The following table contains calculated values of maximum atomic spin moment, volume per atom and formation energy for 8 crystals that contain oxygen. The calculations were carried out in VASP with PBE+U. The mean atomic mass in the table is not a result of the calculations. It follows directly from the formula.

```json
[
  {"crystal": "Ba3Cr2MoO9 (P6_3/mmc)", "max. spin moment of an atom (μB)": 2.9, "mean atomic mass (u)": 50, "volume per atom (Å³)": 13.6, "formation energy (eV/atom)": -2.74},
  {"crystal": "SrEuNb4O12 (Amm2)", "max. spin moment of an atom (μB)": 6.7, "mean atomic mass (u)": 45, "volume per atom (Å³)": 14.4, "formation energy (eV/atom)": -3.17},
  {"crystal": "Y3V2Sb3O14 (C2)", "max. spin moment of an atom (μB)": 2.7, "mean atomic mass (u)": 44, "volume per atom (Å³)": 12.7, "formation energy (eV/atom)": -2.74},
  {"crystal": "Zr2MnO5 (Cmcm)", "max. spin moment of an atom (μB)": 4.6, "mean atomic mass (u)": 40, "volume per atom (Å³)": 14.3, "formation energy (eV/atom)": -3.42},
  {"crystal": "FeCu2Mo2O8 (P-1)", "max. spin moment of an atom (μB)": 3.7, "mean atomic mass (u)": 39, "volume per atom (Å³)": 11.5, "formation energy (eV/atom)": -1.60},
  {"crystal": "Na4VAuO5 (Cmcm)", "max. spin moment of an atom (μB)": 1.0, "mean atomic mass (u)": 38, "volume per atom (Å³)": 14.0, "formation energy (eV/atom)": -1.75},
  {"crystal": "Mn4InO8 (P6_3mc)", "max. spin moment of an atom (μB)": 4.5, "mean atomic mass (u)": 36, "volume per atom (Å³)": 11.7, "formation energy (eV/atom)": -1.91},
  {"crystal": "MgFe11O16 (Pmm2)", "max. spin moment of an atom (μB)": 4.3, "mean atomic mass (u)": 32, "volume per atom (Å³)": 11.3, "formation energy (eV/atom)": -1.77}
]
```

In general, the formation energy tends to be lower where the volume per atom is larger. This is a tendency, not a strict rule. The trend does not hold everywhere. Compared with Y3V2Sb3O14, Na4VAuO5 has a larger volume per atom (14.0 Å³ against 12.7 Å³), but its formation energy is higher (−1.75 eV/atom against −2.74 eV/atom). The formation energy ranges from −3.42 eV/atom for Zr2MnO5 to −1.60 eV/atom for FeCu2Mo2O8.